# Computed formation energy and mean nearest-neighbour distance of selected crystals of space group Pmn2_1 that contain sulfur

This table covers 8 crystals of space group Pmn2_1 that contain sulfur. For each of them it gives the formation energy and mean nearest-neighbour distance. The values come from MACE-MPA-0 calculations run in MACE 0.3.16.

\begin{tabular}{lrr}
\hline
crystal & formation energy (eV/atom) & mean nearest-neighbour distance (Å) \\
\hline
CdSO4 & -1.544 & 1.62 \\
Ca2SeSO6 & -2.155 & 1.79 \\
MnCu2SiS4 & -0.528 & 2.23 \\
Ag3PS4 & -0.193 & 2.26 \\
Cu2ZnSnS4 & -0.458 & 2.34 \\
CuAgSb2S4 & -0.215 & 2.41 \\
Cd2SeS & -0.637 & 2.61 \\
CdTe4S & -0.021 & 2.70 \\
\hline
\end{tabular}

In most pairs of crystals, the one with the larger mean nearest-neighbour distance also has the higher formation energy. An exception appears with Cd2SeS and Ag3PS4. With 2.61 Å, Cd2SeS has the larger mean nearest-neighbour distance, while Ag3PS4 has 2.26 Å. The formation energy of Cd2SeS, -0.637 eV/atom, is lower than the -0.193 eV/atom of Ag3PS4. The formation energy ranges from -2.155 eV/atom for Ca2SeSO6 to -0.021 eV/atom for CdTe4S.